# Calculated volume per atom, transverse speed of sound, maximum zone-centre phonon frequency without LO shift and Young's modulus across crystals that contain copper

For 18 crystals that contain copper, the table gives the volume per atom, transverse speed of sound, maximum zone-centre phonon frequency without LO shift and Young's modulus that MACE 0.3.16 yields at the MACE-MPA-0+D3(BJ) level.

<table>
<tr><th>crystal</th><th>structure</th><th>volume per atom (Å³)</th><th>transverse speed of sound (km/s)</th><th>max. phonon at Γ, no LO shift (cm⁻¹)</th><th>Young's modulus (GPa)</th></tr>
<tr><td>LiCu7O4</td><td>P2/m</td><td>12.7</td><td>1.289</td><td>829.3</td><td>27</td></tr>
<tr><td>NbCuO3</td><td>Cc</td><td>11.4</td><td>2.579</td><td>763.6</td><td>110</td></tr>
<tr><td>YAl2Cu3O6</td><td>C2/m</td><td>11.6</td><td>3.474</td><td>732.8</td><td>163</td></tr>
<tr><td>AlGaCu2O4</td><td>C2/m</td><td>10.6</td><td>3.354</td><td>695.0</td><td>168</td></tr>
<tr><td>LaAlCu2O4</td><td>C2/m</td><td>13.6</td><td>2.553</td><td>694.3</td><td>97</td></tr>
<tr><td>Ga2InCuO4</td><td>P-6m2</td><td>12.1</td><td>3.073</td><td>688.6</td><td>162</td></tr>
<tr><td>AlInCu2O4</td><td>C2/m</td><td>12.0</td><td>2.967</td><td>675.0</td><td>136</td></tr>
<tr><td>La2YCu3O6</td><td>C2/m</td><td>17.2</td><td>2.484</td><td>649.4</td><td>89</td></tr>
<tr><td>GaInCu2O4</td><td>P2/m</td><td>12.6</td><td>2.698</td><td>645.7</td><td>122</td></tr>
<tr><td>ScIn3Cu4O8</td><td>C2/m</td><td>13.7</td><td>2.423</td><td>643.2</td><td>94</td></tr>
<tr><td>ScInCu2O4</td><td>P2/m</td><td>13.4</td><td>2.574</td><td>639.6</td><td>99</td></tr>
<tr><td>GaIn3Cu4O8</td><td>C2/m</td><td>13.3</td><td>2.414</td><td>628.4</td><td>99</td></tr>
<tr><td>TlCu7O4</td><td>P2/m</td><td>14.1</td><td>1.266</td><td>610.4</td><td>32</td></tr>
<tr><td>In2CuAuO4</td><td>C2/m</td><td>14.6</td><td>2.053</td><td>574.6</td><td>90</td></tr>
<tr><td>CuSiSbS</td><td>R3m</td><td>21.3</td><td>2.288</td><td>448.0</td><td>66</td></tr>
<tr><td>CuSiBiS</td><td>R3m</td><td>22.5</td><td>1.841</td><td>431.7</td><td>56</td></tr>
<tr><td>NbCu3Te2S2</td><td>Cmm2</td><td>22.5</td><td>2.177</td><td>397.6</td><td>66</td></tr>
<tr><td>CuAgSe</td><td>Cmcm</td><td>19.3</td><td>1.511</td><td>238.8</td><td>44</td></tr>
</table>

Of all entries, AlGaCu2O4 has the highest Young's modulus, at 168 GPa, and LiCu7O4 has the lowest, at 27 GPa. A higher transverse speed of sound tends to go with a higher Young's modulus in this set. La2YCu3O6 and GaIn3Cu4O8 run against this tendency: La2YCu3O6 has the higher transverse speed of sound of the two (2.484 km/s against 2.414 km/s), yet its Young's modulus, 89 GPa, is lower than that of GaIn3Cu4O8, 99 GPa. For the 4 crystals that contain aluminium, the mean Young's modulus is 141 GPa, while the remaining crystals average 83 GPa.